The table lists 10 films that contain magnesium with their band gap and mean nearest-neighbour distance. We calculated these values with PBE, using VASP.

| crystal | crystal structure | film | band gap (eV) | mean nearest-neighbour distance (Å) |
|---|---|---|---|---|
| Mg5Cd(010) | C2/m | 14.3 Å | 0.00 | 3.09 |
| MgW(100) | Cmmm | 8.4 Å | 0.00 | 2.70 |
| MgCuSn(110) | half-Heusler | 4.4 Å | 0.00 | 2.63 |
| MgAl4(10-11) | R-3m | 5.0 Å | 0.00 | 2.67 |
| YMg(110) | CsCl type | 8.1 Å | 0.00 | 3.24 |
| Mg3P2(111) | Pn-3m | 10.4 Å | 1.30 | 2.55 |
| MgZn5O6(10-10) | P31m | 9.9 Å | 1.54 | 1.95 |
| MgZnCdTe3(11-20) | P3m1 | 9.1 Å | 1.77 | 2.72 |
| Mg5ZnO6(100) | C2/m | 6.4 Å | 2.93 | 2.11 |
| BaMgC2O6(11-20) | R-3m | 5.1 Å | 3.93 | 1.50 |

YMg(110) has the largest mean nearest-neighbour distance in the table, at 3.24 Å. BaMgC2O6(11-20) has the smallest, at 1.50 Å. In most cases, the crystals with a larger band gap have a smaller mean nearest-neighbour distance. The trend does not hold for MgZnCdTe3(11-20) and MgCuSn(110). MgZnCdTe3(11-20) has a band gap of 1.77 eV, which is larger than the 0.00 eV of MgCuSn(110). Its mean nearest-neighbour distance of 2.72 Å is still larger than the 2.63 Å of MgCuSn(110).